**Table of lattice thermal conductivity at 300 K and phonon-limited electron mobility at 300 K for crystals that contain aluminium**

The 10 crystals that contain aluminium in the table are listed with their lattice thermal conductivity at 300 K and phonon-limited electron mobility at 300 K. These were obtained from calculations with PBEsol in Quantum ESPRESSO. Mobilities combine HSE06 bands (VASP) with GGA electron–phonon couplings (Quantum ESPRESSO).

```
crystal             lattice thermal conductivity at 300 K (W/(m K))  electron mobility at 300 K (cm²/(V s))
AlIn2N3 (P-3m1)                                                   8                                    1318
ScAlInN3 (P3m1)                                                   9                                     180
MgAl2C2 (P-3m1)                                                  19                                     225
Sc2AlN3 (P-3m1)                                                  23                                     582
AlInO3 (R3m)                                                     27                                     315
AlSb (zinc blende)                                               42                                     343
Al2AsP (P-4m2)                                                   52                                     637
AlAs (zinc blende)                                               74                                     459
AlP (wurtzite)                                                   78                                     307
InAlN2 (R3m)                                                     79                                    1195
```

For these crystals, the phonon-limited electron mobility at 300 K gives no clear indication of the lattice thermal conductivity at 300 K. In the table, InAlN2 has the highest lattice thermal conductivity at 300 K, at 79 W/(m K), and AlIn2N3 has the lowest lattice thermal conductivity at 300 K, at 8 W/(m K).